### Calculated effective hole mass and band gap for crystals that contain indium

Calculations with WC in Quantum ESPRESSO 7.5 gave the effective hole mass and band gap of the 11 crystals that contain indium listed here. The geometries had been relaxed with a different method, PBEsol, prior to these calculations. The mean atomic mass followed from the formula and was not part of the calculated results.

| crystal | structure | hole mass (mₑ) | mean atomic mass (u) | band gap (eV) |
|---|---|---|---|---|
| LiInO2 | I4_1/amd | 1.060 | 38.4 | 1.907 |
| ScInO3 | R3m | 0.688 | 41.6 | 2.199 |
| GaInN2 | R-3m | 0.592 | 53.1 | 0.455 |
| YGa4InN6 | P3m1 | 0.581 | 47.2 | 0.713 |
| ScAlIn2N4 | Pm | 0.468 | 44.7 | 1.180 |
| Al3Ga2InAs3P3 | P1 | 0.196 | 54.4 | 0.995 |
| GaInP2 | P-4m2 | 0.155 | 61.6 | 0.860 |
| GaIn2P3 | P3m1 | 0.131 | 65.4 | 0.474 |
| InP | zinc blende | 0.105 | 72.9 | 0.524 |
| AlInAs2 | R3m | 0.088 | 72.9 | 0.437 |
| InAlSb2 | R3m | 0.063 | 96.3 | 0.335 |

As a tendency, the effective hole mass was smaller for crystals with a higher mean atomic mass. Against this tendency, the effective hole mass of GaInN2 (0.592 mₑ) was larger than that of ScAlIn2N4 (0.468 mₑ), even though its mean atomic mass was higher (53.1 u against 44.7 u).